Each row gives the calculated change in volume per atom and distance to the site's neighbours for one of 8 point defects in crystals that contain indium. The calculations used LDA, run in CP2K 2026.2.

```
crystal    crystal structure                                             defect  change in volume (%)  mean distance to neighbours (Å)
InCuSe2                I-42d                                           12.5% Cd                  −0.3                           2.6064
In3Ag7                  P3m1                                           16.7% Sn                   0.5                           2.9889
Ga2In3P5               I-4m2                                             10% Te                   4.5                           2.7442
In5As4P                  I-4                                             25% Te                   8.0                           2.8865
AlGaInAs3               P3m1                         Sn-doped, cell of 24 atoms                   1.1                           2.5968
Mg4InSb                 R-3m                         Ga-doped, cell of 24 atoms                  −2.7                           2.7908
InSb                   I-4m2  6.25% Pb, +1.5% biaxial strain in the (001) plane                   0.7                           2.9158
Y2Sc5InN8               C222                                             20% Ti                  −2.5                           2.1703
```

No clear relation between distance to the site's neighbours and change in volume per atom is apparent in this table. In5As4P with 25% Te and InSb with 6.25% Pb have nearly the same distance to the site's neighbours, 2.8865 Å and 2.9158 Å, but clearly different changes in volume per atom, 8.0 % and 0.7 %. At the two ends of the range in change in volume per atom stand In5As4P with 25% Te, with 8.0 %, and Ga-doped Mg4InSb, with −2.7 %.